## Maximum atomic spin moments of crystals that contain cobalt

The table lists maximum atomic spin moments for 10 crystals that contain cobalt, calculated with r2SCAN in the unnamed plane-wave code. The mean atomic mass follows directly from the composition and was not calculated.

```
crystal,structure,max. spin moment of an atom (μB),mean atomic mass (u)
CoCO3,R-3c,2.59,24
TiCoF6,P4/mmm,2.65,28
Al2CoNi,P4/mmm,1.00,43
FeCo3Si2,P3m1,1.95,48
Fe6Co5Ni,Cmmm,3.10,57
V4Co7Ge6,Im-3m,1.41,62
Co3Cu3Sb2,P-4m2,1.64,76
MnCoSn2,Imm2,3.36,88
HfCo3,R-3m,1.50,89
CoRu5Sn6,C2/m,1.91,106
```

Sorting by the mean atomic mass leaves the maximum atomic spin moment without a clear pattern. The maximum atomic spin moment is largest for MnCoSn2, at 3.36 μB, and smallest for Al2CoNi, at 1.00 μB.